# Comparison of minimum direct gaps across crystals that contain gallium

Calculations with HSE06@PBE in GPAW 26.7.0 were carried out for 15 crystals that contain gallium, and the resulting minimum direct gaps are tabulated below. The geometries were taken from an earlier relaxation carried out with PBEsol. It should be kept in mind that the mean atomic mass depends only on the formula and is not a computed result.

| crystal | structure | mean atomic mass (u) | minimum direct gap (eV) |
|---|---|---|---|
| AlGa7Sb8 | P3m1 | 93.07 | 0.71 |
| AlGaAu6F12 | R-3m | 75.33 | 1.07 |
| YGa2BN4 | Pm | 36.90 | 2.95 |
| AlGa3Sb4 | P-43m | 90.40 | 0.94 |
| GaP | wurtzite | 50.35 | 2.16 |
| AlGaIn2O6 | R-3 | 42.23 | 3.60 |
| Ga5InP6 | P3m1 | 54.11 | 1.96 |
| ZnGa2S4 | I-42m | 47.58 | 3.12 |
| GaIn5As2P4 | P1 | 76.46 | 1.15 |
| Al2GaAs3 | P3m1 | 58.08 | 1.90 |
| Ga3AsP2 | Cc | 57.67 | 2.18 |
| AlGa5Sb6 | Pm | 92.18 | 0.84 |
| Al3Ga3InSb7 | Cm | 89.80 | 1.15 |
| GaB2Sb2As | Imm2 | 68.30 | 1.87 |
| Al3Ga3InP7 | Cm | 44.41 | 2.34 |

The minimum direct gap ranges from 0.71 eV for AlGa7Sb8 to 3.60 eV for AlGaIn2O6. Crystals with a larger minimum direct gap are generally found to have a lower mean atomic mass, although the trend is not followed in every case.

An exception to this is found in Al3Ga3InSb7 and AlGaAu6F12. The minimum direct gap of Al3Ga3InSb7 is larger (1.15 eV against 1.07 eV), yet its mean atomic mass is higher, at 89.80 u compared with 75.33 u. A mean minimum direct gap of 1.10 eV is obtained for the 5 crystals that contain antimony, and one of 2.24 eV for the rest.